Calculated values of c-axis Drude plasma energy, c-axis phonon-limited resistivity at 300 K and c-axis product of resistivity and mean free path for a set of crystals of space group P-62m

For this table we calculated the c-axis Drude plasma energy, c-axis phonon-limited resistivity at 300 K and c-axis product of resistivity and mean free path of 9 crystals of space group P-62m, using PBEsol as implemented in the unnamed code. The mean atomic mass is not a calculated result. It follows directly from the formula.

```
crystal  c-axis Drude plasma energy (eV)  c-axis phonon-limited resistivity at 300 K (μΩ cm)  c-axis product of resistivity and mean free path (×10⁻¹⁶ Ω m²)  mean atomic mass (u)
AlAu5                              8.523                                                   7                                                             8.1                 168.6
Rh5Mo                              6.354                                                  11                                                             4.8                 101.8
CoRu2                              5.415                                                  18                                                             5.9                  87.0
NiRu2                              5.342                                                  19                                                             5.4                  86.9
Ta2VN3                             2.981                                                  23                                                            24.1                  75.8
TaMo2N3                            5.676                                                  24                                                             7.5                  69.1
VN                                 2.845                                                  25                                                            23.5                  32.5
Pd5Mo                              3.084                                                  47                                                            12.8                 104.7
AlRu5                              4.252                                                  57                                                             8.4                  88.7
```

The largest c-axis product of resistivity and mean free path in this set belongs to Ta2VN3 (24.1 ×10⁻¹⁶ Ω m²). The smallest belongs to Rh5Mo (4.8 ×10⁻¹⁶ Ω m²). As a rule of thumb for this set, the higher the c-axis Drude plasma energy, the smaller the c-axis product of resistivity and mean free path, with some exceptions. An example that goes the other way: the c-axis Drude plasma energy of AlAu5 (8.523 eV) is higher than that of NiRu2 (5.342 eV), and still AlAu5 has a larger c-axis product of resistivity and mean free path, 8.1 ×10⁻¹⁶ Ω m² compared with 5.4 ×10⁻¹⁶ Ω m². Averaged over the 3 crystals that contain nitrogen, the c-axis product of resistivity and mean free path is 18.4 ×10⁻¹⁶ Ω m². For the remaining crystals it is 7.6 ×10⁻¹⁶ Ω m².